Crystals that contain selenium: elastic constant C13 and bulk modulus

Calculations with PET-MAD-S 1.6 in UPET 0.3.1 provide the elastic constant C13 and bulk modulus of 8 crystals that contain selenium, which are given in the table below.

| crystal | structure | C13 (GPa) | bulk modulus (GPa) |
|---|---|---|---|
| Mg3Cd5SeS7 | R3m | 41.65 | 58.12 |
| TiAg4Se4 | I-42m | 36.14 | 43.65 |
| Mg5TeSe2S2 | I4mm | 34.33 | 55.90 |
| Zn2CdTe2Se | P3m1 | 29.61 | 45.34 |
| K2ZrWSe6 | P4/mmm | 27.52 | 61.41 |
| MgHgTeSe | P3m1 | 27.27 | 40.20 |
| Mg5HgTe4Se2 | P3m1 | 26.76 | 39.26 |
| SrLi4Se2Cl2 | P4/mmm | 16.62 | 26.42 |

The bulk modulus is highest for K2ZrWSe6, at 61.41 GPa, and lowest for SrLi4Se2Cl2, at 26.42 GPa. As the bulk modulus increases, the elastic constant C13 mostly increases too. An exception is K2ZrWSe6. Its bulk modulus of 61.41 GPa exceeds the 43.65 GPa of TiAg4Se4, but its elastic constant C13, 27.52 GPa, is lower than that of TiAg4Se4, 36.14 GPa.